# Computed gap between filled and empty levels, change in volume per atom, substitution energy and distance to the site's neighbours for point defects in crystals that contain sulfur

The values below are calculated with PBEsol in GPAW and cover the gap between filled and empty levels, change in volume per atom, substitution energy and distance to the site's neighbours of 6 point defects in crystals that contain sulfur.

| crystal | crystal structure | defect | gap between filled and empty levels (eV) | change in volume (%) | substitution energy (eV) | mean distance to neighbours (Å) |
|---|---|---|---|---|---|---|
| MgZnCdS3 | P3m1 | Se-doped, cell of 24 atoms | 0.5 | 1.3 | 0.319 | 2.6666 |
| LaCuSO | P4/nmm | As-doped, cell of 32 atoms | 0.0 | 1.1 | 1.622 | 2.4139 |
| ZnS | P6_3mc | Cd-doped, cell of 32 atoms | 2.0 | 1.6 | 0.541 | 2.4678 |
| PbSnS2 | Pmmm | Cl-doped, cell of 24 atoms | 0.0 | 1.7 | -0.055 | 3.0383 |
| SiS2 | I-42d | Ni-doped, cell of 24 atoms | 0.3 | -1.3 | 3.046 | 2.1422 |
| Ge2TeS | Cm | B-doped, cell of 36 atoms | 0.0 | 0.4 | 2.020 | 2.6033 |

We find no clear connection between the gap between filled and empty levels and the change in volume per atom of these crystals. We consider neutral defects only, and the energies assume atoms exchanged with the pure elements.